**Calculated mean nearest-neighbour distance and band gap for crystals of space group I4_1/amd**

Using TPSS in VASP, we calculated the mean nearest-neighbour distance and band gap of 12 crystals of space group I4_1/amd, which the table below summarizes.

| crystal | mean nearest-neighbour distance (Å) | band gap (eV) |
|---|---|---|
| Sb | 3.126 | 0.00 |
| Sn | 3.041 | 0.00 |
| LaGe2 | 2.789 | 0.00 |
| LaGa2 | 2.767 | 0.00 |
| LaSi2 | 2.611 | 0.00 |
| LiInO2 | 2.187 | 1.97 |
| SnO2 | 2.076 | 1.62 |
| LiGaO2 | 1.977 | 3.39 |
| LiAlO2 | 1.902 | 6.13 |
| CaMoO4 | 1.882 | 3.83 |
| LaVO4 | 1.860 | 3.05 |
| CaCrO4 | 1.788 | 2.24 |

In the series LiAlO2 6.13 eV, LiGaO2 3.39 eV, LiInO2 1.97 eV, the band gap falls at each step down the group. A larger mean nearest-neighbour distance is, in most cases, accompanied by a smaller band gap.

LiAlO2 departs from this trend. Its mean nearest-neighbour distance is larger than that of CaCrO4 (1.902 Å against 1.788 Å), yet its band gap is larger (6.13 eV against 2.24 eV). The mean band gap is 3.18 eV among the 7 crystals that contain oxygen and 0.00 eV among the rest.